Computed elastic constant C44, elastic constant C11 and effective electron mass of selected crystals that contain carbon

The table below lists the elastic constant C44, elastic constant C11 and effective electron mass of 15 crystals that contain carbon, all calculated with PBEsol in GPAW 26.7.0. Calculations of this kind do not show whether all of these crystals can actually be made, and some of them exist only on paper.

```
crystal            C44 (GPa)  C11 (GPa)  electron mass (mₑ)
Sc2CS (P3m1)            17.6      110.4                 1.1
VInC2 (R3m)             33.8      232.3                 0.7
TiSiC2 (P-4m2)          47.1      357.9                 0.5
TiC (zinc blende)       56.0      195.5                 0.5
SiCO4 (I4_1md)         109.4      271.4                 0.5
SiC7 (P-43m)           386.6      724.2                 0.4
Si7SnC8 (F-43m)        208.1      355.9                 0.4
TiSnC2 (P-4m2)          58.4      269.4                 0.4
SiC (wurtzite)         148.6      501.1                 0.4
CdSiCS (P3m1)           42.3      208.3                 0.3
SiSnC2 (R3m)            99.7      342.3                 0.3
Ga2CS (R3m)             35.8      218.9                 0.3
Ga4SeC2S (I-4)          81.9      167.6                 0.3
Na2Zn2SeC (P4mm)        14.7      103.6                 0.1
AlInTeC (R3m)           14.9      139.6                 0.1
```

The elastic constant C44 ranges from 14.7 GPa for Na2Zn2SeC up to 386.6 GPa for SiC7. Crystals whose elastic constant C11 is higher mostly turn out to have a higher elastic constant C44 as well. VInC2 and Ga4SeC2S are a case where the tendency fails, since VInC2 has the higher elastic constant C11 (232.3 GPa compared with 167.6 GPa) but an elastic constant C44 that is lower (33.8 GPa compared with 81.9 GPa). A further exception is found with TiSiC2 and SiCO4. Here TiSiC2 has the higher elastic constant C11 (357.9 GPa against 271.4 GPa), yet its elastic constant C44 is lower than that of SiCO4 (47.1 GPa against 109.4 GPa).